# Crystals that contain platinum: density, formation energy and volume per atom

Below are the calculated density, formation energy and volume per atom of 8 crystals that contain platinum. The calculations used LDA as implemented in SIESTA 5.4.2. The mean atomic mass in the table comes from the formula of each crystal rather than from the calculations.

```
crystal	structure	density (g/cm³)	formation energy (eV/atom)	volume per atom (Å³)	mean atomic mass (u)
Pd3Pt2	C2/m	16.42	-0.02	14.35	141.88
Cu2Pt	cubic Laves	14.73	-0.03	12.10	107.39
TaPt2Te2Se4	C2/m	9.23	-0.29	22.83	126.91
VPdPt	Pmmm	14.24	-0.47	13.70	117.48
PtSnS4	P2/m	6.41	-0.58	19.10	73.67
YPt5	P6/mmm	16.97	-0.67	17.36	177.38
Co6NiPtSi8	R3	7.95	-0.69	10.86	52.00
CoNiPt2Si4	Pm	9.92	-0.70	12.98	77.52
```

- Crystals with a higher density tend to have a higher mean atomic mass as well, though not in every case.
- A departure from this pattern is seen for Cu2Pt and TaPt2Te2Se4. Their densities are 14.73 g/cm³ and 9.23 g/cm³, so Cu2Pt has the higher density, but the mean atomic masses are 107.39 u and 126.91 u, so the mean atomic mass of Cu2Pt is lower.
- The lower density of TaPt2Te2Se4 compared with Cu2Pt comes entirely from the space its atoms occupy. Its volume per atom is 22.83 Å³, while that of Cu2Pt is 12.10 Å³, and this difference is large enough to offset the heavier atoms of TaPt2Te2Se4.

The volumes obtained with LDA are usually a little smaller than measured values, so the resulting densities are a little too high.